**Crystals that contain magnesium: band gaps**

The following table gives the band gaps for 20 crystals that contain magnesium. The values are results of r2SCANh calculations run in VASP. Structural relaxation had been performed separately, with r2SCAN, before the values reported here were computed. The mean atomic mass is obtained from the formula of each compound and is therefore not an outcome of the calculations.

```
crystal         structure  mean atomic mass (u)  band gap (eV)
CaMgO2               Pmmn                  24.1          5.901
Mg4ZnO5            I4/mmm                  24.3          4.443
MgHfTiO5             Amm2                  41.3          4.380
MgZrTiO5             Amm2                  30.4          4.342
Mg2SeS               P3m1                  39.9          4.094
Ca5MgSe6               Cm                  58.2          4.052
Ca2MgSe3               Cc                  56.9          4.013
CaMg5Se6               Cm                  53.0          3.821
MgCdS2              P-4m2                  50.2          3.228
MgHgO2               R-3m                  64.2          3.051
NaMgP              P4/nmm                  26.1          2.798
Mg2HfTiO6           Fm-3m                  37.1          2.659
MgCdO2               Pmmn                  42.2          2.409
Mg2Zn3Cd2HgTe8         Cm                 105.7          1.879
Mg3As2              P-3m1                  44.6          1.838
MgZnCdHgTe4          Aem2                 114.1          1.631
MgCdHg2Te4           Pmm2                 131.0          1.118
Mg3Sb2              P-3m1                  63.3          0.950
MgHg3Te4               Pm                 142.1          0.679
Mg3Bi2              P-3m1                  98.2          0.586
```

The band gap ranges from 0.586 eV for Mg3Bi2 to 5.901 eV for CaMgO2. Crystals with a higher mean atomic mass tend to have a smaller band gap, although the relation is not strict.

The trend does not hold for all pairs. The mean atomic mass of Ca5MgSe6 is higher than that of Mg2HfTiO6 (58.2 u against 37.1 u), but its band gap is larger (4.052 eV against 2.659 eV). The sequence Mg3As2 1.838 eV, Mg3Sb2 0.950 eV, Mg3Bi2 0.586 eV follows one element down its group while the other elements stay the same. Over this sequence the band gap goes down at each step.